**Crystals of space group R3m compared by mean nearest-neighbour distance and density**

This entry covers 21 crystals of space group R3m. Their mean nearest-neighbour distance and density were calculated with PBEsol, using VASP 6.6.1. The column of mean atomic mass comes from the formula, not from the calculations.

```
crystal     mean nearest-neighbour distance (Å)  density (g/cm³)  mean atomic mass (u)
MnFeP2O6                                 1.6744              3.2                  26.9
NaScNCl                                  2.3777              3.1                  29.4
LaB3C3                                   1.6801              5.0                  29.6
Mg2Cu3O5                                 1.9392              4.7                  31.9
Si8SnC                                   2.2423              3.1                  35.5
Si6SnC                                   2.1580              3.3                  37.4
CoIrRu2Si8                               2.3741              6.6                  56.5
Al7GaAg4                                 2.6097              5.2                  57.5
ZrHfSn2O6                                2.0617              7.0                  60.3
Ga8SbAs2P5                               2.3810              4.7                  61.5
Li2Cd2SbN                                2.3467              5.7                  62.4
Hf2Ti2CN3                                2.1761             10.0                  63.3
Zn4Se3S                                  2.3934              5.1                  66.3
Ge2Sn3C3                                 2.1548              6.4                  67.2
Mg4Te3Se                                 2.7022              3.7                  69.9
TiWMoC2                                  2.1054             10.2                  70.3
Zn2TeS                                   2.4001              5.1                  72.6
Ga3In4As7                                2.5250              5.5                  85.2
ZrAgTeSe                                 2.7980              7.4                 101.4
AlIn3Sb4                                 2.7614              5.4                 107.3
Ge3PbTe4                                 2.8579              6.7                 116.9
```

The mean nearest-neighbour distance ranges from 1.6744 Å for MnFeP2O6 to 2.8579 Å for Ge3PbTe4. Where the mean nearest-neighbour distance is larger, the mean atomic mass is mostly higher too. Al7GaAg4 has a larger mean nearest-neighbour distance than TiWMoC2, at 2.6097 Å against 2.1054 Å. Yet its mean atomic mass is lower, at 57.5 u against 70.3 u. NaScNCl and Zn2TeS have nearly the same mean nearest-neighbour distance, at 2.3777 Å and 2.4001 Å. Their mean atomic mass differs clearly, at 29.4 u and 72.6 u.